I ran PBE calculations in SIESTA for 9 crystals that contain hafnium, and the table collects their volume per atom, density of states near the Fermi level and density.

| crystal | structure | volume per atom (Å³) | DOS within 0.2 eV of the Fermi level (states/eV per atom) | density (g/cm³) |
|---|---|---|---|---|
| ZrHfRe2W2 | Imm2 | 18.1 | 0.642 | 15.46 |
| Hf2NiRu | P4/mmm | 16.7 | 0.705 | 12.85 |
| Hf2NbC2N | P3m1 | 12.0 | 0.267 | 11.28 |
| ZrHfN2 | P4/mmm | 12.0 | 0.305 | 10.29 |
| HfVNi6 | P-6m2 | 12.0 | 0.696 | 10.03 |
| ZrHf | R-3m | 22.9 | 1.519 | 9.77 |
| HfWO4 | Cmmm | 12.2 | 0.775 | 9.66 |
| YZrHf2 | Pmm2 | 24.6 | 0.843 | 9.07 |
| Hf2VMoSi4 | Pmmm | 15.7 | 0.827 | 8.15 |

Crystals with a larger volume per atom mostly have a higher density of states near the Fermi level as well, though not in every case. One case against the trend: for ZrHfRe2W2 the volume per atom is 18.1 Å³ and the density of states near the Fermi level is 0.642 states/eV per atom, for HfWO4 the volume per atom is 12.2 Å³ and the density of states near the Fermi level is 0.775 states/eV per atom. The larger volume per atom here comes with the lower density of states near the Fermi level. Hf2NbC2N and HfWO4 have nearly the same volume per atom (12.0 Å³ and 12.2 Å³), but clearly different densities of states near the Fermi level (0.267 states/eV per atom and 0.775 states/eV per atom). Of all entries, ZrHf has the highest density of states near the Fermi level, at 1.519 states/eV per atom, and Hf2NbC2N has the lowest, at 0.267 states/eV per atom.